**Crystals of space group P4/mmm that contain oxygen: calculated volume per atom and minimum direct gap**

We calculated the volume per atom and minimum direct gap of 14 crystals of space group P4/mmm that contain oxygen at the PBE level with SIESTA. The values are listed in the table below.

| crystal | volume per atom (Å³) | minimum direct gap (eV) |
|---|---|---|
| SrCaHf2O6 | 14.1 | 4.00 |
| LaYSc2O6 | 13.2 | 2.59 |
| MgZnO2 | 10.0 | 2.58 |
| KZr2BiO6 | 14.4 | 2.55 |
| CsZr2BiO6 | 14.8 | 2.53 |
| Mg2ZnCdO4 | 11.1 | 2.00 |
| TaAlPb2O6 | 12.6 | 1.53 |
| ZrGe2SnO6 | 13.9 | 1.50 |
| Ba2TaAlO6 | 13.2 | 1.31 |
| KYSn2O6 | 13.8 | 1.25 |
| CsTi2InO6 | 12.5 | 1.17 |
| Mg2HfSnO6 | 13.5 | 1.14 |
| CaCdO2 | 13.9 | 1.03 |
| Mg2ZrSnO6 | 13.6 | 0.84 |

No clear relation between the minimum direct gap and the volume per atom is apparent in this table.